### Calculated density and maximum zone-centre phonon frequency without LO shift: crystals that contain silicon

The density and maximum zone-centre phonon frequency without LO shift in the following table are calculated values. They were obtained with PET-MAD-S 1.6 in UPET for 15 crystals that contain silicon. Unlike the other columns, the mean atomic mass comes straight from the formula and not from the calculations.

| crystal | density (g/cm³) | max. phonon at Γ, no LO shift (cm⁻¹) | mean atomic mass (u) |
|---|---|---|---|
| Ga3Ir4Si (Im-3m) | 15.3 | 227.12 | 125.8 |
| Pt2SiPb (Pmc2_1) | 13.2 | 356.86 | 156.4 |
| TiPt3Si4 (Pm) | 10.2 | 395.18 | 93.2 |
| WMoSi2Ge2 (C2/m) | 9.4 | 372.41 | 80.2 |
| ZrHf2WSi4 (Pmm2) | 9.1 | 384.19 | 93.0 |
| WSiO4 (Pnc2) | 8.3 | 856.32 | 46.0 |
| TiWSi4 (F222) | 7.1 | 437.54 | 57.3 |
| CaLaAuSi3 (Amm2) | 5.8 | 433.27 | 76.7 |
| SiGeO4 (I4_1md) | 5.3 | 897.09 | 27.5 |
| MgTi11Si8 (P4/m) | 4.2 | 444.73 | 38.8 |
| Si2Sn (Imm2) | 3.9 | 467.70 | 58.3 |
| SiGe (zinc blende) | 3.9 | 411.23 | 50.4 |
| Si2Ge (C2/m) | 3.4 | 497.54 | 42.9 |
| Si6GeSn (R3m) | 3.4 | 477.66 | 45.0 |
| SiGe2P4 (P2_1/m) | 3.1 | 504.79 | 42.5 |

On the whole, the maximum zone-centre phonon frequency without LO shift falls as the mean atomic mass rises: where the mean atomic mass is higher, the maximum zone-centre phonon frequency without LO shift is mostly lower. One exception is WSiO4, whose mean atomic mass of 46.0 u is higher than the 38.8 u of MgTi11Si8, whilst its maximum zone-centre phonon frequency without LO shift, 856.32 cm⁻¹, is higher than 444.73 cm⁻¹. A further exception appears when TiPt3Si4 is compared with WMoSi2Ge2. The mean atomic mass of TiPt3Si4 is higher, at 93.2 u versus 80.2 u, while the maximum zone-centre phonon frequency without LO shift of TiPt3Si4 is higher, at 395.18 cm⁻¹ versus 372.41 cm⁻¹. The maximum zone-centre phonon frequency without LO shift ranges from 227.12 cm⁻¹ for Ga3Ir4Si to 897.09 cm⁻¹ for SiGeO4.